**Crystals that contain magnesium: density and mean nearest-neighbour distance**

For 12 crystals that contain magnesium, the table gives the density and mean nearest-neighbour distance as obtained from PET-OMat-S calculations carried out with UPET. Unlike the other columns, the mean atomic mass needs no calculation. It is fixed by the formula alone.

```
crystal             density (g/cm³)  mean atomic mass (u)  mean nearest-neighbour distance (Å)
CaMgC2O6 (R-3)                 2.77                 18.44                               1.4903
LiMgPO4 (Pnma)                 2.90                 18.03                               1.7070
MgZn2CdO4 (Pm)                 5.13                 41.43                               2.0201
MgCd3O4 (Pm)                   5.61                 53.19                               2.1101
SrMg2N2 (P-3m1)                3.71                 32.85                               2.2961
Ca2MgZnI2N2 (Cmm2)             3.69                 56.46                               2.3051
MgCr2S4 (spinel)               3.21                 36.65                               2.4255
MgZnSe2 (P-4m2)                4.07                 61.91                               2.5216
Mg3ZnS4 (R-3m)                 3.15                 33.32                               2.5933
MgPbSeS (P4/mmm)               5.78                 85.63                               2.8860
MgHf (R-3m)                    7.62                101.40                               3.0551
MgPb (R-3m)                    7.13                115.75                               3.2139
```

The largest mean nearest-neighbour distance in the table belongs to MgPb (3.2139 Å), the smallest to CaMgC2O6 (1.4903 Å). On the whole, the mean atomic mass is higher where the mean nearest-neighbour distance is larger. An exception is found in Mg3ZnS4 and MgCd3O4, where the crystal with the larger mean nearest-neighbour distance, Mg3ZnS4 (2.5933 Å against 2.1101 Å), has the lower mean atomic mass, 33.32 u against 53.19 u.